## Calculated Fermi velocity, density of states near the Fermi level and mean nearest-neighbour distance for crystals that contain carbon

For 14 crystals that contain carbon, Fermi velocity, density of states near the Fermi level and mean nearest-neighbour distance were calculated with LDA using GPAW 26.7.0. The results are given below.

```
crystal	mean Fermi velocity (×10⁵ m/s)	DOS within 0.2 eV of the Fermi level (states/eV per atom)	mean nearest-neighbour distance (Å)
Hf2PC (R-3m)	6.940	0.3	2.3772
Hf2BC (R-3m)	5.962	0.4	2.3111
VWMoC (P3m1)	2.761	1.0	2.2995
ZrTaC2 (P-6m2)	3.224	0.7	2.2665
Hf2CN (R-3m)	9.149	0.2	2.2592
HfMoC2 (P-3m1)	3.297	0.4	2.2290
TiTaCN (Pmm2)	2.697	0.8	2.1730
HfWC (P3m1)	2.285	0.4	2.1556
TaVC2 (R-3m)	5.061	0.4	2.1152
WMoC (P3m1)	6.701	0.5	2.0910
NbVCN (P3m1)	3.689	0.5	2.0872
MoBC (P-6m2)	5.870	0.5	1.8872
LaBC (I4mm)	3.165	0.6	1.7942
GeSiC2 (Pmm2)	7.548	0.3	1.7625
```

The largest value of mean nearest-neighbour distance is found for Hf2PC, the smallest for GeSiC2. The two values are 2.3772 Å and 1.7625 Å. Sorting the entries by density of states near the Fermi level does not produce any recognizable order in mean nearest-neighbour distance.